# Calculated work function, surface energy and density of states near the Fermi level for films with (11-20) faces that contain boron

The 7 films with (11-20) faces that contain boron in the table come with their work function, surface energy and density of states near the Fermi level. These are r2SCAN results from the unnamed code.

| crystal | crystal structure | film | work function (eV) | surface energy (J/m²) | DOS within 0.2 eV of the Fermi level (states/eV per atom) |
|---|---|---|---|---|---|
| Ga2InB2Sb5(11-20) | R3m | 6.1 Å | 4.203 | 0.341 | 0.12 |
| AlBSb2(11-20) | R3m | 6.1 Å | 4.099 | 0.480 | 0.15 |
| InBSbN(11-20) | R3m | 5.4 Å | 4.583 | 0.603 | 0.29 |
| HfB2(11-20) | P6/mmm | 7.8 Å | 4.296 | 3.738 | 0.39 |
| TiB2(11-20) | P6/mmm | 9.1 Å | 4.616 | 4.193 | 0.44 |
| Ta2BP(11-20) | R-3m | 6.7 Å | 4.496 | 2.577 | 0.47 |
| MoB2(11-20) | P6/mmm | 10.6 Å | 5.303 | 2.228 | 0.48 |

Of all entries, MoB2(11-20) has the largest work function, 5.303 eV. AlBSb2(11-20) has the smallest one, 4.099 eV. The work function tends to follow the density of states near the Fermi level. Higher values of one mostly come with higher values of the other. An example against the trend: AlBSb2(11-20) has a density of states near the Fermi level of 0.15 states/eV per atom, Ga2InB2Sb5(11-20) one of 0.12 states/eV per atom. The work function of AlBSb2(11-20) is 4.099 eV, which is smaller than 4.203 eV for Ga2InB2Sb5(11-20). The 3 crystals that contain antimony have a mean work function of 4.295 eV. The others average 4.678 eV.